Maximum atomic spin moment and maximum gap near the Fermi level of point defects in crystals that contain arsenic

These are calculated values, not measured ones: maximum atomic spin moment and maximum gap near the Fermi level for 7 point defects in crystals that contain arsenic, computed with HSE06 using VASP. These runs start from structures that had already been relaxed with PBEsol.

| crystal | crystal structure | defect | max. spin moment of an atom (μB) | max. gap near the Fermi level (eV) |
|---|---|---|---|---|
| Al3AsP2 | C222 | As-on-Al antisite (next to 2 As and 2 P), cell of 24 atoms | 0.000 | 0.648 |
| K4ZnAsP | R3m | Al-doped, cell of 28 atoms | 0.024 | 0.865 |
| Al3SbAsP | Cm | Sb vacancy, cell of 35 atoms | 0.121 | 0.404 |
| Al5SbAs3P | Cm | Al vacancy (next to 2 As and 2 Sb), cell of 29 atoms | 0.128 | 0.225 |
| Al5InAs6 | Cm | Al vacancy (site 4 of 5), cell of 35 atoms | 0.147 | 1.413 |
| Al2Ga2InAs5 | R3m | Al vacancy (site 1 of 2), cell of 29 atoms | 0.148 | 0.502 |
| Al4AsP3 | I-42m | Sn-doped, −0.5% biaxial strain in the (001) plane, cell of 32 atoms | 0.403 | 0.436 |

In this table the maximum gap near the Fermi level and the maximum atomic spin moment show no clear relation. The extremes of the maximum gap near the Fermi level are the Al vacancy in Al5InAs6 at 1.413 eV and the Al vacancy in Al5SbAs3P at 0.225 eV.